### Crystals of space group I4_1/amd: calculated volume per atom, band gap, formation energy and density

Collected here are the volume per atom, band gap, formation energy and density of 10 crystals of space group I4_1/amd. None of the values is taken from experiment, since each was obtained in a PBE calculation with GPAW.

| crystal | volume per atom (Å³) | band gap (eV) | formation energy (eV/atom) | density (g/cm³) |
|---|---|---|---|---|
| CsReSe4 | 40.86 | 0.58 | -0.430 | 4.301 |
| BaSi2 | 25.93 | 0.00 | -0.331 | 4.131 |
| NaBiS2 | 23.95 | 0.85 | -0.736 | 5.133 |
| TaW | 17.01 | 0.00 | -0.051 | 17.805 |
| SrCu2O2 | 15.20 | 1.76 | -1.349 | 5.392 |
| LuAsO4 | 13.14 | 3.50 | -2.276 | 6.612 |
| Ti2N | 12.74 | 0.00 | -1.289 | 4.766 |
| ScAsO4 | 11.99 | 3.52 | -2.189 | 4.246 |
| NiCu | 11.37 | 0.00 | 0.044 | 8.924 |
| ScAlN2 | 10.12 | 0.99 | -1.427 | 4.101 |

Averaged over the 3 crystals that contain oxygen, the band gap comes to 2.93 eV, compared with 0.35 eV for the others. On the whole, the band gap is smaller where the formation energy is higher, even if not every pair of crystals follows this pattern. An exception to the trend appears when CsReSe4 is compared with Ti2N. The formation energy of CsReSe4, -0.430 eV/atom, is higher than that of Ti2N, -1.289 eV/atom, and still its band gap is larger, 0.58 eV against 0.00 eV.